**Crystals of space group Cmc2_1 that contain oxygen: band gap, effective electron mass and mean nearest-neighbour distance**

This entry holds the band gap, effective electron mass and mean nearest-neighbour distance of 9 crystals of space group Cmc2_1 that contain oxygen, as calculated with PBEsol in VASP. The mean atomic mass column comes from the formulas, not from the calculations.

\begin{tabular}{lrrrr}
\hline
crystal & band gap (eV) & electron mass (mₑ) & mean nearest-neighbour distance (Å) & mean atomic mass (u) \\
\hline
BaSnPbO4 & 2.69 & 0.5 & 2.17 & 75 \\
Ge2As2O & 0.46 & 0.3 & 2.07 & 62 \\
Y3GaO6 & 3.72 & 0.5 & 2.03 & 43 \\
LaTaO4 & 3.32 & 1.5 & 2.02 & 64 \\
Mg3Zr2O7 & 4.39 & 2.7 & 2.02 & 31 \\
NbSbO5 & 2.51 & 1.5 & 1.95 & 42 \\
Na2GeO3 & 3.04 & 0.4 & 1.93 & 28 \\
Al4CO4 & 3.77 & 0.4 & 1.81 & 20 \\
Al2O3 & 4.16 & 0.4 & 1.73 & 20 \\
\hline
\end{tabular}

The mean nearest-neighbour distance is largest for BaSnPbO4, with 2.17 Å, and smallest for Al2O3, with 1.73 Å. In most pairs of crystals, the one with the higher mean atomic mass also has the larger mean nearest-neighbour distance. For LaTaO4 and Y3GaO6 the order is different: LaTaO4 has the higher mean atomic mass (64 u versus 43 u), while its mean nearest-neighbour distance (2.02 Å) is smaller than that of Y3GaO6 (2.03 Å).

Band gaps calculated with PBEsol are usually smaller than measured ones.